The table lists the density and Young's modulus of 6 crystals that contain palladium, calculated with MEAM in LAMMPS.

```
crystal         density (g/cm³)  Young's modulus (GPa)
Pd8Mo (I4/mmm)           11.850                    154
FePd3 (Pmmm)             10.924                    126
NiPd (P4/nmm)            10.578                    176
Ni2Pd (I4/mmm)           10.016                    195
Ni3Pd (Cmmm)              9.653                    204
Co4Pd (Cmcm)              9.547                    264
```

Co4Pd has the highest Young's modulus in the table (264 GPa), and FePd3 has the lowest (126 GPa). The density tends to be lower where the Young's modulus is higher. Pd8Mo runs against this: its Young's modulus is higher than that of FePd3 (154 GPa against 126 GPa), but its density is higher (11.850 g/cm³ against 10.924 g/cm³).